Calculated Young's modulus, longitudinal speed of sound, mean nearest-neighbour distance and elastic constant C11 of crystals of space group R-3m that contain sulfur

Each row is one of 9 crystals of space group R-3m that contain sulfur. The columns give the Young's modulus, longitudinal speed of sound, mean nearest-neighbour distance and elastic constant C11. These were calculated in the unnamed plane-wave code with PBEsol.

\begin{tabular}{lrrrr}
\hline
crystal & Young's modulus (GPa) & longitudinal speed of sound (km/s) & mean nearest-neighbour distance (Å) & C11 (GPa) \\
\hline
Sn2TeS3 & 50 & 3.57 & 2.6393 & 59.1 \\
CsLaS2 & 55 & 3.96 & 3.0413 & 73.8 \\
Cd2SeS & 89 & 4.29 & 2.7467 & 119.8 \\
NaInS2 & 77 & 4.77 & 2.6941 & 108.3 \\
CsCrS2 & 90 & 4.78 & 2.6576 & 112.8 \\
Hf2Ni3S2 & 157 & 4.86 & 2.3414 & 223.9 \\
Y2Ni3S2 & 111 & 4.96 & 2.3468 & 147.2 \\
Sc2Ni3S2 & 131 & 5.71 & 2.2965 & 175.3 \\
Sc3S2 & 122 & 6.61 & 2.5490 & 160.6 \\
\hline
\end{tabular}

The longitudinal speed of sound ranges from 3.57 km/s for Sn2TeS3 to 6.61 km/s for Sc3S2. The longitudinal speed of sound and the Young's modulus tend to rise together. A higher longitudinal speed of sound mostly goes with a higher Young's modulus.

Compare Sc3S2 and Hf2Ni3S2. Sc3S2 has a higher longitudinal speed of sound, 6.61 km/s against 4.86 km/s. Yet its Young's modulus is lower, 122 GPa against 157 GPa. Compare CsCrS2 (longitudinal speed of sound 4.78 km/s) with Hf2Ni3S2 (longitudinal speed of sound 4.86 km/s). The longitudinal speed of sound is nearly the same. The Young's modulus is not: 90 GPa against 157 GPa.